Results: elastic constant C44, volume per atom, Young's modulus and density of crystals of three elements

For 9 crystals of three elements, we calculated the elastic constant C44, volume per atom, Young's modulus and density with PBE in CP2K 2026.2, and the results are collected below.

```
crystal     structure  C44 (GPa)  volume per atom (Å³)  Young's modulus (GPa)  density (g/cm³)
Ni2SeS          P-6m2          4                14.566                   38.0              6.5
Rb2WCl6         Fm-3m          7                29.565                   14.2              3.5
CoNiSi   half-Heusler         22                12.996                   39.7              6.2
HfGeO4          I-4m2         42                12.653                  149.5              6.9
Ca3BiN          Pm-3m         49                23.844                  109.4              4.8
LiIn2Ir       Heusler         65                17.623                   98.3             10.1
Sn2PbC3          P3m1         67                17.664                  184.8              7.5
WSiC2          P6_3mc         88                11.697                  303.3              8.4
TaAl6W         P4/mmm         98                15.620                  112.1              7.0
```

There is a general tendency here: where the Young's modulus is higher, the elastic constant C44 is usually higher as well. One exception is HfGeO4 against LiIn2Ir: HfGeO4 has the higher Young's modulus (149.5 GPa against 98.3 GPa), yet its elastic constant C44 is lower, at 42 GPa compared with 65 GPa. Sn2PbC3 and TaAl6W go against the tendency as well. With 184.8 GPa, Sn2PbC3 has the higher Young's modulus (the figure for TaAl6W is 112.1 GPa), but at 67 GPa its elastic constant C44 is lower than that of TaAl6W, 98 GPa. The Young's modulus ranges from 14.2 GPa for Rb2WCl6 up to 303.3 GPa for WSiC2.